We report here the maximum zone-centre phonon frequency without LO shift and elastic constant C13 of 15 crystals that contain cobalt, as calculated at the PET-OMat-S level in UPET 0.3.1.

```
crystal	max. phonon at Γ, no LO shift (cm⁻¹)	C13 (GPa)
CoNi2Cu4Pt (P4mm)	262.3	170.5
LuCo3Ag2 (P6/mmm)	262.1	65.9
Co4WMo (P-6m2)	392.2	137.3
MnCoPb (P6_3/mmc)	210.9	44.3
Cd3CoAgRu3 (P4mm)	205.7	81.3
TaInCoRu (P4mm)	222.9	129.2
CoNiPdWSi8 (R3m)	392.3	103.9
Li2CoCuO4 (I-4m2)	540.0	72.5
La2FeCoSi2 (P-4m2)	374.4	28.4
CoNi2Pd (P-6m2)	294.8	117.3
MnFeCoNi (P4mm)	275.7	44.9
Co2NiRu3 (P-3m1)	253.8	124.8
Co3Cu3Sn2 (R-3m)	223.7	83.0
Mn2Fe9Co (P-6m2)	289.3	61.7
Al4Co4NiRu (P4/mmm)	372.6	137.7
```

The data show no consistent trend linking the maximum zone-centre phonon frequency without LO shift to the elastic constant C13. Of the crystals in the table, 3 contain iron. Their mean elastic constant C13 is 45.0 GPa, whereas the remaining crystals average 105.6 GPa. Of the crystals considered, CoNi2Cu4Pt has the highest elastic constant C13, at 170.5 GPa, whereas La2FeCoSi2, at 28.4 GPa, has the lowest.